**Films with (001) faces: work function, mean nearest-neighbour distance, net spin moment per atom and density of states near the Fermi level**

The table lists the work function, mean nearest-neighbour distance, net spin moment per atom and density of states near the Fermi level of 13 films with (001) faces, all calculated with PBEsol in VASP 6.6.1.

```
crystal          crystal structure                     film  work function (eV)  mean nearest-neighbour distance (Å)  net moment per atom (μB)  DOS within 0.2 eV of the Fermi level (states/eV per atom)
GaMo4S8(001)                 F-43m                    9.7 Å                5.00                                 2.31                     0.040                                                      0.411
Ti2Ru3O10(001)                   –   8 Å, Ti at the surface                4.71                                 1.86                     0.162                                                      0.510
MnS(001)                 rock salt                   14.9 Å                4.13                                 2.45                     2.111                                                      0.560
Na2CdFeAs2(001)              P-4m2                   14.4 Å                2.35                                 2.77                     0.586                                                      0.729
FeB(001)                      Cmcm                    7.4 Å                5.10                                 1.93                     0.666                                                      0.801
Fe(001)                        fcc                    5.5 Å                4.91                                 2.41                     2.530                                                      0.804
Co2Si(001)                    Pnma                   10.5 Å                4.75                                 2.28                     0.294                                                      1.002
Co2Ni2Cu(001)                 Immm                   18.6 Å                4.58                                 2.41                     0.901                                                      1.154
Co(001)                        fcc                    8.7 Å                4.78                                 2.41                     1.693                                                      1.179
CrFe2(001)                    Fmmm                    5.9 Å                4.82                                 2.38                     1.178                                                      1.222
Co2Cu3(001)                   Immm                    6.3 Å                4.47                                 2.43                     0.737                                                      1.421
Co2Rh(001)                       –  12 Å, Co at the surface                4.53                                 2.46                     1.321                                                      1.486
ErP(001)                 rock salt                    5.6 Å                4.51                                 2.78                     1.383                                                      3.190
```

The work function spans from Na2CdFeAs2(001), at 2.35 eV, to FeB(001), at 5.10 eV. A larger mean nearest-neighbour distance usually comes with a smaller work function here, with some exceptions. Take Fe(001) and Ti2Ru3O10(001): the mean nearest-neighbour distance is larger for Fe(001) (2.41 Å against 1.86 Å), but the work function is larger (4.91 eV against 4.71 eV). Same mean nearest-neighbour distance roughly, 2.77 Å for Na2CdFeAs2(001) and 2.78 Å for ErP(001), but a clear gap in work function, 2.35 eV against 4.51 eV.